Calculated volume per atom and density of states near the Fermi level of crystals that contain cobalt

The following table gives 14 crystals that contain cobalt together with their volume per atom and density of states near the Fermi level, as obtained from PBE calculations run in VASP.

```
crystal              volume per atom (Å³)  DOS within 0.2 eV of the Fermi level (states/eV per atom)
CoIr2Si6 (Immm)                    14.646                                                        0.4
TiCoSi2Ge2 (R3m)                   15.657                                                        0.4
BaCo2CO (Fmmm)                     17.325                                                        0.5
CoPtSiGe (Pmm2)                    13.941                                                        0.6
Al4Co2WMo (Pmm2)                   13.935                                                        0.8
TaCo2Ir (P4/mmm)                   13.138                                                        0.8
CoCu2Ag (Cmmm)                     13.255                                                        0.9
TbGa5Co (P4/mmm)                   17.433                                                        0.9
CoCuPt (P3m1)                      13.197                                                        1.0
CdCoO2 (P4/mmm)                    11.902                                                        1.0
FeCoNi2 (P4mm)                     11.108                                                        1.0
Co2NiPd (P-6m2)                    12.207                                                        1.1
MnFe2Co (P3m1)                     10.445                                                        1.3
Co2Mo (cubic Laves)                12.085                                                        1.6
```

A larger volume per atom and a lower density of states near the Fermi level tend to go together in these crystals, even if not every crystal fits the pattern. One exception is worth pointing out: TbGa5Co has a larger volume per atom than CoPtSiGe (17.433 Å³ against 13.941 Å³), but its density of states near the Fermi level is higher, 0.9 states/eV per atom compared with 0.6 states/eV per atom.

CdCoO2 and Co2Mo have nearly the same volume per atom, 11.902 Å³ and 12.085 Å³, but clearly different values of density of states near the Fermi level: 1.0 states/eV per atom and 1.6 states/eV per atom. Of all the crystals in the table, TbGa5Co has the largest volume per atom, at 17.433 Å³, and MnFe2Co the smallest volume per atom, at 10.445 Å³.

It is worth knowing that PBE usually overestimates volumes slightly, which makes the calculated densities slightly too low.